Below are 11 yttrium-doped crystals with their substitution energy and maximum gap near the Fermi level, all computed with r2SCAN using the unnamed plane-wave code.

```
crystal    crystal structure                     defect  substitution energy (eV)  max. gap near the Fermi level (eV)
ScAlIn2O6                 R3  Y-doped, cell of 40 atoms                      -0.9                               3.285
CaSc2O4                 Cmcm  Y-doped, cell of 42 atoms                      -0.3                               3.206
Sc2O3                   C2/m  Y-doped, cell of 45 atoms                       0.1                               4.092
CuScO2              P6_3/mmc  Y-doped, cell of 32 atoms                       0.4                               2.534
LiZrAlPd               F-43m  Y-doped, cell of 32 atoms                       0.4                               0.836
Ba3P4                   Fdd2  Y-doped, cell of 28 atoms                       0.6                               0.707
Sc4C3                  I-43d  Y-doped, cell of 56 atoms                       0.8                               0.589
ScN                rock salt  Y-doped, cell of 54 atoms                       1.0                               0.340
CaSO4                   Cmcm  Y-doped, cell of 48 atoms                       2.4                               6.470
BaZrO3                I4/mcm  Y-doped, cell of 40 atoms                       3.3                               3.841
ThSiO4              I4_1/amd  Y-doped, cell of 48 atoms                       3.7                               5.660
```

The substitution energy ranges from -0.9 eV for Y-doped ScAlIn2O6 to 3.7 eV for Y-doped ThSiO4. No pattern connecting substitution energy and maximum gap near the Fermi level emerges from this table. Mean substitution energy: 0.2 eV for the 6 crystals that contain scandium, 2.1 eV for the remaining ones.